Calculated lattice parameter b and density of crystals of space group Amm2

For 6 crystals of space group Amm2, the table gives lattice parameter b and density as calculated with Tersoff in LAMMPS.

```
crystal,b (Å),density (g/cm³)
SiC,6.145,3.077
Si15Ge,7.702,2.540
Si7Ge,7.721,2.748
SiGe,7.843,3.930
Si7C,7.286,2.522
Si3Ge5,9.663,4.038
```

- The lattice parameter b mostly rises with the density: a higher density tends to mean a larger lattice parameter b.
- SiC and Si15Ge run against this: SiC has the higher density (3.077 g/cm³ against 2.540 g/cm³), yet its lattice parameter b is smaller (6.145 Å against 7.702 Å).
- The highest density in the table belongs to Si3Ge5, 4.038 g/cm³, the lowest to Si7C, 2.522 g/cm³.